Table of densities of states near the Fermi level for crystals of space group P3m1

This table contains 8 crystals of space group P3m1. Their densities of states near the Fermi level were computed with vdW-DF2 in SIESTA. The geometries were taken from an earlier relaxation with PBE+D3(BJ). No calculation is involved in the mean atomic mass, which is given by the formula of each crystal.

| crystal | mean atomic mass (u) | DOS within 0.2 eV of the Fermi level (states/eV per atom) |
|---|---|---|
| VReTeS3 | 77 | 0.7 |
| TiTaSe2S2 | 75 | 0.5 |
| ZrHfNbS6 | 62 | 0.3 |
| TaReTeS3 | 98 | 0.9 |
| TiSeS | 53 | 0.2 |
| TaReSe2S2 | 98 | 0.8 |
| TaNbSe2S2 | 83 | 0.9 |
| ReSnTeS3 | 88 | 0.5 |

Averaged over the 4 crystals that contain tantalum, the density of states near the Fermi level is 0.8 states/eV per atom, compared with 0.4 states/eV per atom for the rest of the table. Crystals with a higher mean atomic mass tend to have a higher density of states near the Fermi level as well. The tendency is not followed by TaReSe2S2 and TaNbSe2S2. Although the mean atomic mass of TaReSe2S2 is higher (98 u against 83 u), its density of states near the Fermi level is lower than that of TaNbSe2S2 (0.8 states/eV per atom against 0.9 states/eV per atom).